Calculated mean nearest-neighbour distance, density and net spin moment per atom of crystals that contain ruthenium

Calculated values of the mean nearest-neighbour distance, density and net spin moment per atom are reported here for 15 crystals that contain ruthenium. All calculations were carried out in VASP 6.6.1 at the PBE level.

```
crystal             mean nearest-neighbour distance (Å)  density (g/cm³)  net moment per atom (μB)
TiRu2GeO8 (Immm)                                 1.9331              5.9                     0.166
Al5Co3Ru2 (P-6m2)                                2.5614              6.2                     0.192
Ba2LaRuO6 (R-3)                                  2.1760              6.4                     0.300
CrRuO3 (R3c)                                     1.9723              6.6                     0.000
Al2RuBiO6 (R3)                                   1.9515              7.1                     0.100
SrRu2PbO6 (Imm2)                                 2.1117              7.8                     0.369
Fe2NiRuB2 (Fmm2)                                 2.1872              8.4                     0.787
EuRu2Ge2 (I4/mmm)                                2.6242              8.8                     1.368
TaRuO4 (P2_1/c)                                  2.0267              9.2                     0.159
RuPbO3 (Imma)                                    2.1204              9.4                     0.317
Co3Ni5Ru2 (P-6m2)                                2.4970              9.6                     0.705
LaDyRu6B3C (P-6m2)                               2.3138              9.9                     0.413
Co2Ru (C2/m)                                     2.5172             10.2                     0.926
CoRu7 (Cmmm)                                     2.6087             11.4                     0.744
MnCo2RuPb2 (P-3m1)                               2.6740             11.9                     0.934
```

The net spin moment per atom ranges from 0.000 μB for CrRuO3 to 1.368 μB for EuRu2Ge2. Crystals with a larger mean nearest-neighbour distance tend to have a larger net spin moment per atom as well. Against the trend, a larger mean nearest-neighbour distance is found for Al5Co3Ru2 than for Fe2NiRuB2 (2.5614 Å and 2.1872 Å), whereas the net spin moment per atom of Al5Co3Ru2 is smaller: 0.192 μB, compared with 0.787 μB. Averaged over the 7 crystals that contain oxygen, the net spin moment per atom is 0.202 μB, while the remaining crystals average 0.759 μB. The mean nearest-neighbour distance is nearly the same for EuRu2Ge2 (2.6242 Å) and CoRu7 (2.6087 Å), but the net spin moment per atom differs clearly: 1.368 μB against 0.744 μB.